### Isotopically pure lattice thermal conductivity at 300 K and elastic constant C13 for a set of crystals of space group I-42m that contain tellurium

The values in the table below are the isotopically pure lattice thermal conductivity at 300 K and elastic constant C13 of 9 crystals of space group I-42m that contain tellurium, calculated with PBEsol using the unnamed plane-wave code.

| crystal | lattice thermal conductivity at 300 K, single isotopes (W/(m K)) | C13 (GPa) |
|---|---|---|
| InAgHg2Te4 | 1.6 | 37.8 |
| CdAg2GeTe4 | 1.3 | 41.2 |
| Cu2HgGeTe4 | 3.3 | 45.2 |
| Cu3SbTe4 | 5.1 | 48.7 |
| CdAg2SnTe4 | 1.8 | 39.3 |
| TlAgHg2Te4 | 1.6 | 36.4 |
| CdAg2SiTe4 | 1.4 | 42.3 |
| ZnCu2GeTe4 | 10.8 | 46.1 |
| MgCu2GeTe4 | 5.4 | 42.8 |

The isotopically pure lattice thermal conductivity at 300 K and the elastic constant C13 broadly go together here, so that a higher isotopically pure lattice thermal conductivity at 300 K usually comes with a higher elastic constant C13. Not every pair fits, though. TlAgHg2Te4 has an isotopically pure lattice thermal conductivity at 300 K of 1.6 W/(m K) and CdAg2GeTe4 one of 1.3 W/(m K), so TlAgHg2Te4 is the one with the higher isotopically pure lattice thermal conductivity at 300 K, and still its elastic constant C13 of 36.4 GPa is lower than the 41.2 GPa of CdAg2GeTe4. With each step down the group for the one element that changes, the elastic constant C13 decreases, as the series CdAg2SiTe4 42.3 GPa, CdAg2GeTe4 41.2 GPa, CdAg2SnTe4 39.3 GPa shows.